### Crystals that contain nitrogen: density and mean nearest-neighbour distance

We calculated the density and mean nearest-neighbour distance of 15 crystals that contain nitrogen. The method was PET-OMat-S+D3(BJ), and the program was UPET 0.3.1. The mean atomic mass is not a calculated result. It follows directly from the chemical formula.

| crystal | structure | mean atomic mass (u) | density (g/cm³) | mean nearest-neighbour distance (Å) |
|---|---|---|---|---|
| AuSi2N3 | Cmc2_1 | 49.19 | 7.34 | 1.8136 |
| Hf3Ge3N8 | P-6 | 61.82 | 7.00 | 1.9094 |
| LaN | rock salt | 76.46 | 6.96 | 2.6322 |
| GaIn5N6 | P31m | 60.66 | 6.73 | 2.0783 |
| SiGe4SnN8 | R3m | 39.24 | 6.35 | 1.9023 |
| ZnGeN2 | Pna2_1 | 41.51 | 6.01 | 1.9067 |
| ZrTi2Zn3N6 | P31m | 38.93 | 5.80 | 1.9910 |
| Sc3GaInN5 | I4mm | 38.94 | 5.73 | 2.1728 |
| Zr2SN2 | P-3m1 | 48.50 | 5.63 | 2.2597 |
| Al2GaInN4 | P3m1 | 36.82 | 5.12 | 1.9298 |
| AlGa2As2N | I-4m2 | 55.05 | 4.94 | 2.2485 |
| YSc4N5 | C2/m | 33.88 | 4.74 | 2.2241 |
| Li2ZrN2 | P-3m1 | 26.62 | 4.50 | 2.0981 |
| B3PN2 | Imm2 | 15.24 | 3.34 | 1.6381 |
| Si3C3N8 | R3 | 16.60 | 3.10 | 1.4407 |

Of all crystals listed, AuSi2N3 has the highest density (7.34 g/cm³). Si3C3N8 has the lowest density (3.10 g/cm³). Sorting by mean atomic mass roughly sorts the crystals by density as well. Where the mean atomic mass is higher, the density is usually higher. Compare AlGa2As2N with SiGe4SnN8. The mean atomic mass is 55.05 u for AlGa2As2N and 39.24 u for SiGe4SnN8. The density, however, is 4.94 g/cm³ for AlGa2As2N and 6.35 g/cm³ for SiGe4SnN8, so that of AlGa2As2N is lower. Density is mean atomic mass divided by volume per atom. The atoms of AlGa2As2N are heavier on average than those of SiGe4SnN8. The volume per atom, however, is 18.49 Å³ compared with 10.26 Å³. This is why AlGa2As2N has the lower density.